Calculations with PBEsol in GPAW with local orbitals gave the density of states near the Fermi level and work function of 7 films with (11-20) faces, which are listed in the table.

```
crystal          crystal structure    film  DOS within 0.2 eV of the Fermi level (states/eV per atom)  work function (eV)
CuPt(11-20)                   R-3m   8.1 Å                                                        0.8                4.98
Al2PN(11-20)                  R-3m   4.7 Å                                                        0.3                4.75
RuRe(11-20)                   R-3m   8.1 Å                                                        1.0                4.51
MoC(11-20)                 WC type   4.3 Å                                                        0.6                4.32
AuSnBi(11-20)                 P3m1  10.5 Å                                                        0.4                4.09
LiSn2As2(11-20)               R-3m   8.0 Å                                                        0.3                3.98
Ti2C(11-20)                   R-3m   7.6 Å                                                        1.0                3.19
```

The work function was largest for CuPt(11-20) and smallest for Ti2C(11-20), with values of 4.98 eV and 3.19 eV. Knowing the density of states near the Fermi level of a crystal here gave no clear indication of its work function.